Calculated Debye temperature, Poisson's ratio and Young's modulus of crystals that contain gallium

The following table holds calculated values. It gives the Debye temperature, Poisson's ratio and Young's modulus for 8 crystals that contain gallium. The calculations used MACE-MPA-0 in MACE 0.3.16.

```json
[
  {"crystal": "AlGaIn4Sb6", "structure": "Pm", "elastic Debye temperature (K)": 197.6, "Poisson's ratio": 0.3067, "Young's modulus (GPa)": 51},
  {"crystal": "GaIn2Sb2P", "structure": "I-4m2", "elastic Debye temperature (K)": 219.9, "Poisson's ratio": 0.3057, "Young's modulus (GPa)": 58},
  {"crystal": "Ga3In2As5", "structure": "C2", "elastic Debye temperature (K)": 247.6, "Poisson's ratio": 0.3043, "Young's modulus (GPa)": 66},
  {"crystal": "Ga2CoIr", "structure": "P4/mmm", "elastic Debye temperature (K)": 297.6, "Poisson's ratio": 0.3790, "Young's modulus (GPa)": 148},
  {"crystal": "AlGaBP3", "structure": "C222_1", "elastic Debye temperature (K)": 477.6, "Poisson's ratio": 0.2852, "Young's modulus (GPa)": 114},
  {"crystal": "GaIn2N3", "structure": "Immm", "elastic Debye temperature (K)": 505.8, "Poisson's ratio": 0.2689, "Young's modulus (GPa)": 245},
  {"crystal": "Sc7Ga5Ge6O30", "structure": "P1", "elastic Debye temperature (K)": 519.4, "Poisson's ratio": 0.3163, "Young's modulus (GPa)": 151},
  {"crystal": "AlGaB2O6", "structure": "R-3", "elastic Debye temperature (K)": 835.9, "Poisson's ratio": 0.2633, "Young's modulus (GPa)": 280}
]
```

AlGaB2O6 has the highest Young's modulus in the table, at 280 GPa. AlGaIn4Sb6 has the lowest, at 51 GPa. As a rule, a higher Debye temperature goes with a higher Young's modulus in this table. Compare AlGaBP3 with Ga2CoIr. The Debye temperature is higher for AlGaBP3 (477.6 K against 297.6 K). The Young's modulus is lower for AlGaBP3 (114 GPa against 148 GPa). This runs against the tendency.